Worked example: density of states near the Fermi level, maximum atomic spin moment and degree of spin polarisation near the Fermi level of crystals that contain cobalt

Here the density of states near the Fermi level, maximum atomic spin moment and degree of spin polarisation near the Fermi level of 10 crystals that contain cobalt are shown. Each value was calculated in FLEUR, with PBEsol as the method.

```
crystal	DOS within 0.2 eV of the Fermi level (states/eV per atom)	max. spin moment of an atom (μB)	degree of spin polarisation (%)
Fe2Co5Pt3 (P3m1)	1.14	2.55	55
MnCo2Si (Heusler)	0.30	2.87	98
Co2NiCu (P-6m2)	0.89	1.68	63
Ca2CoAg (P4/mmm)	0.99	1.00	64
MnCoPt6 (R-3m)	1.30	3.52	27
Co2B (I4/mcm)	1.05	0.95	50
TaCo6SiGe (P-6)	1.11	0.58	26
Co4Ni2Ru (Cm)	1.31	1.63	28
ScCo2 (cubic Laves)	1.27	0.86	27
Fe3CoNi3 (Cm)	1.00	2.55	56
```

As a rule, crystals with a higher degree of spin polarisation near the Fermi level are seen to have a lower density of states near the Fermi level, although there are exceptions. The trend does not hold everywhere. Compared with TaCo6SiGe, Co4Ni2Ru has a higher degree of spin polarisation near the Fermi level (28 % against 26 %), but its density of states near the Fermi level is higher (1.31 states/eV per atom against 1.11 states/eV per atom).